**Density and volume per atom across crystals of space group Cm**

This table holds density and volume per atom for 16 crystals of space group Cm, all calculated in SevenNet 0.13.0 at the SevenNet-l3i5+D3(BJ) level.

\begin{tabular}{lrr}
\hline
crystal & density (g/cm³) & volume per atom (Å³) \\
\hline
InAlN2 & 5.47 & 12.9 \\
Cd5HgSe6 & 5.92 & 28.9 \\
MgZn3Te4 & 5.13 & 29.6 \\
MgZn2O3 & 4.66 & 12.1 \\
Zn2CdSn3O6 & 5.59 & 17.2 \\
Al3InAs4 & 4.25 & 24.2 \\
BiSb3Te4S2 & 6.60 & 28.9 \\
Bi5SbTe9 & 7.72 & 33.2 \\
Mg3Zn2CdTe6 & 4.71 & 31.8 \\
GaIn3N4 & 6.67 & 14.6 \\
Ga8Se5S3 & 4.66 & 23.4 \\
GaIn7Se8 & 5.37 & 29.1 \\
In4SbAs3 & 5.59 & 29.9 \\
GaIn3S4 & 4.43 & 25.4 \\
PtSn2Se5S & 6.82 & 23.3 \\
GaInO3 & 6.31 & 12.2 \\
\hline
\end{tabular}

Density and volume per atom show no clear relation in this table. To get density in g/cm³, divide the mean atomic mass in u by the volume per atom in Å³ and multiply by 1.6605. MgZn2O3 (4.66 g/cm³) and Mg3Zn2CdTe6 (4.71 g/cm³) are close in density, yet their volume per atom is 12.1 Å³ and 31.8 Å³. Of all entries, Bi5SbTe9 shows the highest density (7.72 g/cm³) and Al3InAs4 the lowest (4.25 g/cm³).